# Results for crystals that contain phosphorus: estimated Vickers hardness, bulk modulus and transverse speed of sound

Calculations with PET-MAD-S 1.6 in UPET 0.3.1 give the estimated Vickers hardness, bulk modulus and transverse speed of sound listed below for 18 crystals that contain phosphorus.

| crystal | structure | estimated Vickers hardness (GPa) | bulk modulus (GPa) | transverse speed of sound (km/s) |
|---|---|---|---|---|
| B8PN7 | Cm | 48 | 327.3 | 9.631 |
| GaB3P4 | Cm | 17 | 138.7 | 5.668 |
| GaB2P3 | I-4m2 | 16 | 135.0 | 5.396 |
| Al2BAsP2 | P3m1 | 9 | 93.3 | 4.448 |
| Al7Ga2As6P3 | Cm | 6 | 70.5 | 3.395 |
| Al3InSbP3 | Pmm2 | 5 | 67.2 | 3.154 |
| AlGaIn2P4 | Cm | 6 | 71.3 | 3.078 |
| Ga3As2P | P3m1 | 7 | 67.4 | 2.958 |
| InBAsP | R3m | 6 | 74.9 | 2.741 |
| In6PN5 | P3m1 | 7 | 119.5 | 2.616 |
| Ga6Sb3As2P | Cm | 5 | 57.4 | 2.600 |
| In3P2N | P3m1 | 5 | 79.6 | 2.544 |
| In7AsP6 | Cm | 4 | 63.4 | 2.445 |
| GaInSbP | Pmm2 | 5 | 55.3 | 2.404 |
| In2AsP | P3m1 | 4 | 60.5 | 2.319 |
| In2AsP | Pm | 4 | 60.2 | 2.278 |
| In8Sb3P5 | Pm | 4 | 54.6 | 2.216 |
| In5SbAs3P | R3m | 4 | 54.2 | 2.111 |

- The highest bulk modulus in the table belongs to B8PN7, at 327.3 GPa, and the lowest to In5SbAs3P, at 54.2 GPa.
- Crystals with a higher estimated Vickers hardness tend to have a higher bulk modulus as well.
- One exception concerns Ga3As2P and In3P2N. The estimated Vickers hardness is higher for Ga3As2P (7 GPa) than for In3P2N (5 GPa), while the bulk modulus of Ga3As2P, at 67.4 GPa, is lower than that of In3P2N, at 79.6 GPa.
- The mean bulk modulus is 175.5 GPa for the 3 crystals that contain nitrogen and 74.9 GPa for the others.